**Crystals that contain tantalum: maximum atomic spin moments**

Let us work through a set of 6 crystals that contain tantalum. Their maximum atomic spin moments were calculated with FLEUR at the LDA level and are listed below. The atomic positions and cell shapes were taken from a relaxation with r2SCAN. The mean atomic mass needs no calculation of the electronic structure. The formula is enough to give it.

```
crystal              max. spin moment of an atom (μB)  mean atomic mass (u)
Ba2TaFeO6 (Fm-3m)                                 3.9                 60.74
TaCrN2 (P4/mmm)                                   2.2                 65.24
Ba2TaRuO6 (Fm-3m)                                 0.6                 65.27
TaVN2 (P4/mmm)                                    0.3                 64.98
TaIr2MoSi2 (Pmn2_1)                               0.1                119.58
HfTi2TaO8 (C2/m)                                  0.0                 48.60
```

The maximum atomic spin moment ranges from 0.0 μB for HfTi2TaO8 up to 3.9 μB for Ba2TaFeO6. Plotting maximum atomic spin moment against mean atomic mass for this table would show a scatter without a clear trend. A useful pair to look at is TaCrN2 and TaVN2. With a mean atomic mass of 65.24 u and 64.98 u they are close, yet the maximum atomic spin moment is 2.2 μB for TaCrN2 and 0.3 μB for TaVN2.